Point defects in crystals that contain arsenic, change in volume per atom and distance to the site's neighbours

I calculated the change in volume per atom and distance to the site's neighbours of 15 point defects in crystals that contain arsenic with PBEsol, using the unnamed code, and collected the results in the table below.

| crystal | crystal structure | defect | change in volume (%) | mean distance to neighbours (Å) |
|---|---|---|---|---|
| In7Sb2As5 | C2/m | Se-doped, cell of 28 atoms | -1.033 | 2.8801 |
| ThSc3As4 | Pm-3m | La-doped, cell of 32 atoms | 0.204 | 2.8201 |
| ZrPd7As2 | I4/mmm | Pt-doped, cell of 30 atoms | 0.098 | 2.8182 |
| Al3Sb2As | P3m1 | 25% Te | 2.521 | 2.6949 |
| Ga2SbAs | P-4m2 | 6.25% Sn, +2.4% biaxial strain in the (001) plane | 0.287 | 2.6012 |
| Ga6AsP5 | P3m1 | 20% Ge | 1.996 | 2.4770 |
| Al2Ga2SbAs3 | Amm2 | Zn-doped, cell of 48 atoms | -0.308 | 2.4750 |
| Si3As4 | P31c | Ga-doped, cell of 28 atoms | 0.388 | 2.4661 |
| Ga2In3As5 | R3m | Zn-doped, cell of 30 atoms | -1.957 | 2.4336 |
| Al5GaAs3N3 | P3m1 | 5% Hg | 1.311 | 2.4114 |
| Ga3In4As7 | R3m | Fe-doped, cell of 42 atoms | -0.685 | 2.3939 |
| TlBAsP | R3m | 14.3% Ge | -0.969 | 2.2113 |
| Ga4Sb3As | P-43m | O-doped, cell of 32 atoms | -2.818 | 2.1477 |
| Li5TiAs2N | P4/mmm | Zr-doped, cell of 36 atoms | 3.150 | 2.1244 |
| LuAsO4 | I4_1/amd | Mo-doped, cell of 48 atoms | 1.031 | 1.8186 |

Of all the crystals here, Se-doped In7Sb2As5 has the largest distance to the site's neighbours (2.8801 Å) and Mo-doped LuAsO4 the smallest distance to the site's neighbours (1.8186 Å). In this table I see no clear relation between the change in volume per atom and the distance to the site's neighbours.